Effective electron mass and effective hole mass in a set of crystals that contain sulfur

Below are 7 crystals that contain sulfur. Their effective electron mass and effective hole mass come from mTASK calculations carried out in VASP 6.6.1. All structures were taken after a relaxation with PBEsol.

| crystal | structure | electron mass (mₑ) | hole mass (mₑ) |
|---|---|---|---|
| Mg2Zn3CdS6 | P31m | 0.27 | 0.66 |
| Ga2AgAuS4 | I-4 | 0.18 | 0.52 |
| Ga2AgAuS4 | P222_1 | 0.18 | 0.57 |
| Ga2AgAsSeS | C222_1 | 0.15 | 0.32 |
| GaAuS2 | I-42d | 0.12 | 0.35 |
| ZnAg2SiS4 | I-4 | 0.27 | 1.02 |
| Zn3Al3As2PS3 | Cm | 0.26 | 0.37 |

Crystals with a larger effective hole mass mostly have a larger effective electron mass as well. The tendency does not hold for Ga2AgAuS4 (P222_1) and Zn3Al3As2PS3. Although Ga2AgAuS4 (P222_1) has the larger effective hole mass, 0.57 mₑ compared with 0.37 mₑ, its effective electron mass of 0.18 mₑ is smaller than the 0.26 mₑ of Zn3Al3As2PS3. Averaged over the 3 crystals that contain zinc, the effective electron mass is 0.27 mₑ. For the remaining crystals the mean is 0.16 mₑ.